## Crystals of space group P-4m2 and their calculated volume per atom, Young's modulus and bulk modulus

The table lists the volume per atom, Young's modulus and bulk modulus of 17 crystals of space group P-4m2, as calculated with PET-MAD-S 1.6 in UPET 0.3.1. Calculations of this kind do not show whether all of these crystals can be made. Some of them exist only on paper.

\begin{tabular}{lrrr}
\hline
crystal & volume per atom (Å³) & Young's modulus (GPa) & bulk modulus (GPa) \\
\hline
GeSn3 & 32.29 & 53 & 44.0 \\
SiSn3 & 31.23 & 59 & 47.0 \\
La2CuPdSb4 & 25.30 & 56 & 63.8 \\
Sr2CdSe2F2 & 22.39 & 73 & 53.6 \\
Si3Ge & 20.75 & 129 & 83.1 \\
Al3Ga3Cd2 & 18.16 & 36 & 67.3 \\
Nb6AuIr & 17.45 & 133 & 167.4 \\
Hf2CuAuSi4 & 15.87 & 190 & 128.7 \\
NbV5Sn2 & 15.60 & 129 & 152.3 \\
Ga2PN & 15.47 & 179 & 122.7 \\
AlPtMo6 & 15.34 & 291 & 209.8 \\
Nb2CuAuSi4 & 14.84 & 205 & 145.9 \\
Al3Ga3Cu2 & 14.76 & 56 & 88.6 \\
Al2PN & 14.75 & 174 & 134.1 \\
MoSiC2 & 11.68 & 153 & 192.3 \\
InBN2 & 9.95 & 262 & 221.0 \\
B2PN & 8.79 & 439 & 228.4 \\
\hline
\end{tabular}

Among the crystals listed, B2PN has the highest Young's modulus, at 439 GPa, and Al3Ga3Cd2 the lowest, at 36 GPa. Where the Young's modulus is higher, the bulk modulus is, as a rule, higher too. Against this trend, the bulk modulus of Hf2CuAuSi4 (128.7 GPa) is lower than that of Nb6AuIr (167.4 GPa), even though the Young's modulus of Hf2CuAuSi4 (190 GPa) is higher than that of Nb6AuIr (133 GPa). When the 4 crystals that contain nitrogen are taken separately, their mean Young's modulus is 264 GPa, against 120 GPa for all others.